The band gap, lattice parameter a, density and formation energy of 6 crystals of space group P312 have been calculated with LDA, using GPAW 26.7.0. The results are collected in the following table.

| crystal | band gap (eV) | a (Å) | density (g/cm³) | formation energy (eV/atom) |
|---|---|---|---|---|
| GaWBiO6 | 1.42 | 5.1342 | 8.347 | -2.14 |
| V6BiN2 | 0.00 | 5.5128 | 7.660 | -0.32 |
| SrPtTeO6 | 2.40 | 5.1685 | 6.883 | -1.80 |
| V6SbN2 | 0.00 | 5.4414 | 6.612 | -0.44 |
| V6AsN2 | 0.00 | 5.2194 | 6.413 | -0.68 |
| V6PN2 | 0.00 | 5.1016 | 5.971 | -0.86 |

Where the formation energy is higher, the lattice parameter a is mostly larger too. An exception is found in V6PN2 and GaWBiO6: the formation energy of V6PN2 is higher (-0.86 eV/atom against -2.14 eV/atom), yet its lattice parameter a is smaller (5.1016 Å against 5.1342 Å). The lattice parameter a is seen to rise at every step of the series V6PN2 5.1016 Å, V6AsN2 5.2194 Å, V6SbN2 5.4414 Å, V6BiN2 5.5128 Å, in which a single element is replaced by the next one down its group.